Point defects in crystals that contain sodium compared by substitution energy and change in volume per atom

Below are substitution energy and change in volume per atom for 18 point defects in crystals that contain sodium. All values come from PET-OMat-S calculations run in UPET.

<table>
<tr><th>crystal</th><th>crystal structure</th><th>defect</th><th>substitution energy (eV)</th><th>change in volume (%)</th></tr>
<tr><td>Na4HgP2</td><td>R-3m</td><td>Sn-doped, cell of 28 atoms</td><td>1.299</td><td>3.53</td></tr>
<tr><td>NaInSe2</td><td>R-3m</td><td>Pb-doped, cell of 28 atoms</td><td>0.729</td><td>1.72</td></tr>
<tr><td>Na3In2Ag</td><td>Fd-3m</td><td>Mg-doped, cell of 24 atoms</td><td>0.041</td><td>1.67</td></tr>
<tr><td>Na3BP2</td><td>P2_1/c</td><td>Ge-doped, cell of 24 atoms</td><td>1.944</td><td>1.66</td></tr>
<tr><td>PaNa3F8</td><td>I4/mmm</td><td>Cd-doped, cell of 24 atoms</td><td>3.115</td><td>1.43</td></tr>
<tr><td>NaCl</td><td>Immm</td><td>S-doped, +0.75% biaxial strain in the (110) plane, cell of 32 atoms</td><td>3.372</td><td>1.12</td></tr>
<tr><td>Na2Mg2SbAs</td><td>Pmma</td><td>Te-doped, cell of 24 atoms</td><td>-0.359</td><td>1.07</td></tr>
<tr><td>Na2ZnGeO4</td><td>C2/m</td><td>Ga-doped, cell of 32 atoms</td><td>0.175</td><td>0.88</td></tr>
<tr><td>Na3Sn</td><td>I4/mmm</td><td>In-doped, cell of 32 atoms</td><td>0.371</td><td>0.85</td></tr>
<tr><td>NaPt3B</td><td>P6/mmm</td><td>Ga-doped, cell of 30 atoms</td><td>0.096</td><td>0.16</td></tr>
<tr><td>NaCrS2</td><td>R-3m</td><td>Cl-doped, −3% biaxial strain in the (0001) plane, cell of 28 atoms</td><td>-0.266</td><td>0.00</td></tr>
<tr><td>NaPt2Se3</td><td>P6_3mc</td><td>As-doped, cell of 24 atoms</td><td>0.789</td><td>-0.65</td></tr>
<tr><td>Th3Na</td><td>Cu3Au type</td><td>Zr-doped, cell of 32 atoms</td><td>-1.358</td><td>-0.80</td></tr>
<tr><td>NaBr</td><td>rock salt</td><td>Cl-doped, cell of 32 atoms</td><td>-0.484</td><td>-0.89</td></tr>
<tr><td>Na3AuS2</td><td>R-3c</td><td>Ni-doped, cell of 24 atoms</td><td>0.994</td><td>-1.35</td></tr>
<tr><td>NaH</td><td>rock salt</td><td>Mg-doped, cell of 32 atoms</td><td>0.964</td><td>-1.64</td></tr>
<tr><td>NaYS2</td><td>R-3m</td><td>Mg-doped, cell of 28 atoms</td><td>3.340</td><td>-1.83</td></tr>
<tr><td>Na4PBr</td><td>R-3m</td><td>S-doped, cell of 24 atoms</td><td>0.568</td><td>-5.10</td></tr>
</table>

The table shows no clear relation between change in volume per atom and substitution energy.